# Volume per atom and band gap for crystals of space group Imm2

The table lists volume per atom and band gap for 8 crystals of space group Imm2, calculated with r2SCAN in VASP 6.6.1. Mean atomic masses are fixed by the formulas and need no calculation.

| crystal | volume per atom (Å³) | mean atomic mass (u) | band gap (eV) |
|---|---|---|---|
| Ge2Sn | 26.7 | 88 | 0.0 |
| HfNbW2Mo2 | 17.7 | 138 | 0.0 |
| P3N5 | 9.3 | 20 | 3.2 |
| InAgBi | 25.1 | 144 | 0.0 |
| Sb3N5 | 13.5 | 54 | 0.4 |
| As3N5 | 11.4 | 37 | 1.6 |
| Si4GeC5 | 10.6 | 25 | 1.7 |
| ZrHfTa2NbC5 | 11.7 | 78 | 0.0 |

The band gap is mostly smaller where the mean atomic mass is higher. In the series P3N5 3.2 eV, As3N5 1.6 eV, Sb3N5 0.4 eV, one element moves down its group and the band gap falls at each step.